**Table of transverse speed of sound and Young's modulus for crystals of space group R3m**

Below are the transverse speed of sound and Young's modulus of 13 crystals of space group R3m. All values were calculated with PBEsol using VASP.

| crystal | transverse speed of sound (km/s) | Young's modulus (GPa) |
|---|---|---|
| CdHgS2 | 1.6 | 45.37 |
| Sc2AlInN4 | 4.9 | 333.84 |
| CdHgTeSe | 1.4 | 38.35 |
| SrSbH | 1.8 | 39.03 |
| NbCu3Te3Se | 2.0 | 59.80 |
| B2SbAs | 4.2 | 234.63 |
| MgGa3InCdO8 | 3.2 | 162.83 |
| ZrSiGe4N8 | 4.3 | 291.70 |
| Cd2TeS | 1.7 | 40.91 |
| ZnBe3Se2S2 | 3.5 | 120.46 |
| AlGaO3 | 4.5 | 264.63 |
| GeSn3Se4 | 2.0 | 62.90 |
| HgZnTe2 | 1.6 | 46.73 |

As a rough rule here, the higher the Young's modulus, the higher the transverse speed of sound. HgZnTe2 and SrSbH go against this. The Young's modulus of HgZnTe2 is higher (46.73 GPa versus 39.03 GPa), but its transverse speed of sound, 1.6 km/s, is lower than the 1.8 km/s of SrSbH. Sc2AlInN4 comes out on top for transverse speed of sound with 4.9 km/s, while CdHgTeSe sits at the bottom with 1.4 km/s.